# Table of minimum direct gap, ionisation energy and electron affinity for films that contain fluorine

Calculations with HSE06@PBE in GPAW 26.7.0 give the minimum direct gap, ionisation energy and electron affinity of the 10 films that contain fluorine listed below. All calculations start from structures that had been relaxed with PBE.

```
crystal        crystal structure    film  minimum direct gap (eV)  ionisation energy (eV)  electron affinity (eV)
BaCdSbF(100)              P4/nmm   9.3 Å                    1.311                     3.5                    2.21
Na3HF2(100)                 C2/m  10.0 Å                    4.550                     5.3                    0.85
SrPbF4(11-20)               R-3m   6.3 Å                    5.971                     7.1                    1.29
K2PtF6(10-10)              P-3m1  10.2 Å                    4.676                     7.4                    2.75
KF(001)                rock salt  13.6 Å                    7.112                     7.8                    0.67
SrF2(311)               fluorite   8.8 Å                    7.095                     8.3                    1.26
BaSrF4(11-20)               R-3m   4.3 Å                    7.735                     8.7                    0.96
NaInF4(11-20)               R-3m   7.8 Å                    6.465                     9.9                    3.68
CdF2(111)               fluorite  15.8 Å                    5.328                    10.0                    4.93
CsRbGeF6(110)              F-43m   9.5 Å                    8.107                    10.0                    1.91
```

CsRbGeF6(110) has the largest minimum direct gap in the table, 8.107 eV, and BaCdSbF(100) has the smallest, at 1.311 eV. As a rule, though not without exceptions, a higher ionisation energy goes with a larger minimum direct gap in this table. The tendency does not hold for CdF2(111) and KF(001). The ionisation energy of CdF2(111) is higher (10.0 eV against 7.8 eV), but its minimum direct gap is smaller (5.328 eV against 7.112 eV).